Crystals of space group Amm2: formation energy, volume per atom, minimum optical phonon frequency and maximum zone-centre phonon frequency without LO shift

For 10 crystals of space group Amm2, the table gives the formation energy, volume per atom, minimum optical phonon frequency and maximum zone-centre phonon frequency without LO shift as calculated with PET-OMat-S in UPET 0.3.1.

```
crystal      formation energy (eV/atom)  volume per atom (Å³)  min. optical phonon at Γ (cm⁻¹)  max. phonon at Γ, no LO shift (cm⁻¹)
NiCu5Sn2                          -0.03                14.131                            79.43                                 222.7
Fe2CoNi8Pt                        -0.07                11.399                            86.49                                 271.5
Mn2Fe2Ni3Pt                       -0.08                12.447                           106.15                                 283.2
Fe5NiGeSn                         -0.02                12.918                            76.42                                 285.4
AlGa2InSb4                        -0.12                31.676                            31.35                                 296.8
Al4CoNiPt2                        -0.77                13.424                            46.84                                 362.3
ZrTa7Si8                          -0.30                16.357                            48.15                                 403.7
Au4GePbP4                         -0.09                20.948                           -26.54                                 501.4
Zr2TiTaN2                         -1.20                14.574                           -92.55                                 558.0
MnWB2                             -0.42                 9.522                           202.03                                 732.5
```

The table shows a tendency for volume per atom to fall where minimum optical phonon frequency rises. The tendency does not hold for AlGa2InSb4 and Zr2TiTaN2. With 31.35 cm⁻¹ against -92.55 cm⁻¹, AlGa2InSb4 has the higher minimum optical phonon frequency, yet its volume per atom (31.676 Å³) is larger than that of Zr2TiTaN2 (14.574 Å³). Of all crystals in the table, AlGa2InSb4 has the largest volume per atom (31.676 Å³) and MnWB2 the smallest (9.522 Å³). Averaging the volume per atom gives 12.864 Å³ over the 5 crystals that contain nickel and 18.615 Å³ over the others. Negative frequencies in the table mark imaginary modes. When one appears, the structure is not stable as given.